# Shear modulus and bulk modulus in crystals that contain germanium

This table reports calculated shear modulus and bulk modulus for 19 crystals that contain germanium. The calculations used MACE-MPA-0 in MACE. The column for mean atomic mass is derived from the formula and does not depend on the calculations.

| crystal | structure | shear modulus (GPa) | mean atomic mass (u) | bulk modulus (GPa) |
|---|---|---|---|---|
| Zn2Cu4GeSnSe8 | C2 | 22.47 | 75.50 | 56 |
| Hf2SiGeO8 | Cmmm | 115.60 | 48.81 | 212 |
| CaGeBP | P4/nmm | 20.96 | 38.62 | 56 |
| Ba3GeSe4 | Pm-3m | 22.45 | 100.06 | 43 |
| Si4GeSnC2 | I-4 | 26.94 | 40.96 | 103 |
| Ge7Pb | Pmm2 | 29.29 | 89.45 | 60 |
| PtIr3Si3Ge | Pm | 88.89 | 116.08 | 202 |
| Mn6Fe3Si2Ge | P-3m1 | 71.18 | 52.16 | 123 |
| Ge3SnPb2 | I-4m2 | 13.35 | 125.17 | 34 |
| ZrGeO4 | P4/nbm | 70.91 | 37.98 | 219 |
| Ge5Sn2Pb3 | C2 | 14.07 | 122.22 | 35 |
| Ge7Pb | I-42m | 28.42 | 89.45 | 58 |
| GeSe4C | Cc | 6.74 | 66.75 | 13 |
| Co3PdSiGe | Pmma | 65.93 | 63.99 | 189 |
| Hf3Rh3SiGe2 | P-6 | 77.61 | 113.06 | 181 |
| Zn3GeO4 | P4/mmm | 39.02 | 41.60 | 141 |
| Zn4SiGeO8 | I-4 | 40.95 | 35.02 | 123 |
| Li2CdGeO4 | Pmn2_1 | 36.82 | 32.86 | 79 |
| SiGe3C2S2O2 | P1 | 31.22 | 36.61 | 44 |

With 219 GPa, ZrGeO4 shows the highest bulk modulus of the crystals listed, whereas GeSe4C shows the lowest bulk modulus, 13 GPa. A higher bulk modulus generally goes with a higher shear modulus in this set.

Si4GeSnC2 and SiGe3C2S2O2 depart from this tendency. Si4GeSnC2 has the higher bulk modulus (103 GPa against 44 GPa), yet its shear modulus (26.94 GPa) is lower than that of SiGe3C2S2O2 (31.22 GPa). Likewise, ZrGeO4 has a higher bulk modulus than PtIr3Si3Ge (219 GPa and 202 GPa, respectively), while the shear modulus of ZrGeO4 (70.91 GPa) is lower than that of PtIr3Si3Ge (88.89 GPa). For the 3 crystals that contain selenium, the bulk modulus averages 37 GPa. The other crystals average 116 GPa.